### Maximum zone-centre phonon frequency without LO shift, minimum optical phonon frequency and density of states near the Fermi level for a set of crystals that contain bismuth

The maximum zone-centre phonon frequency without LO shift, minimum optical phonon frequency and density of states near the Fermi level of 6 crystals that contain bismuth are collected here. Each value is the result of a calculation with r2SCAN in VASP.

```
crystal      structure  max. phonon at Γ, no LO shift (cm⁻¹)  min. optical phonon at Γ (cm⁻¹)  DOS within 0.2 eV of the Fermi level (states/eV per atom)
CaHgBi    half-Heusler                                 137.6                            80.52                                                       0.65
Mg2Bi     antifluorite                                 152.1                           145.57                                                       0.68
GaInBi2           P3m1                                 175.7                            20.54                                                       0.06
FeRu2Bi        Heusler                                 177.8                           172.73                                                       0.47
AlInBiAs          P3m1                                 279.2                            31.97                                                       0.08
AlGaBi2           P3m1                                 290.0                            27.59                                                       0.02
```

There is a broad trend in the table. A higher minimum optical phonon frequency tends to go with a higher density of states near the Fermi level, though not in every case. Compare FeRu2Bi with CaHgBi. With 172.73 cm⁻¹ against 80.52 cm⁻¹, FeRu2Bi has the higher minimum optical phonon frequency. Its density of states near the Fermi level, however, is lower, at 0.47 states/eV per atom against 0.65 states/eV per atom.